Using PBE0 as implemented in PySCF 2.15.1, we computed the minimum direct gaps of 12 crystals of two elements. The table below summarizes these values. The crystal structures used here had been relaxed beforehand with a different method, rev-vdW-DF2. The mean atomic mass is included for reference and is obtained from the formula alone, not from the calculations.

| crystal | mean atomic mass (u) | minimum direct gap (eV) |
|---|---|---|
| BN (P6_3/mmc) | 12.4 | 5.559 |
| GeTe (rock salt) | 100.1 | 1.089 |
| GeS (wurtzite) | 52.3 | 2.695 |
| TeSe2 (C2/m) | 95.2 | 2.054 |
| GaP (Fmm2) | 50.3 | 2.540 |
| PbI2 (CdI2 type) | 153.7 | 3.539 |
| SnSe (wurtzite) | 98.8 | 1.784 |
| MoTe2 (P6_3/mmc) | 117.0 | 2.175 |
| WTe2 (P6_3/mmc) | 146.3 | 2.176 |
| GeS (Pnma) | 52.3 | 2.538 |
| WSe2 (P6_3/mmc) | 113.9 | 2.855 |
| CrSe2 (P6_3/mmc) | 70.0 | 1.902 |

The minimum direct gap does not follow the mean atomic mass in any evident way across this set.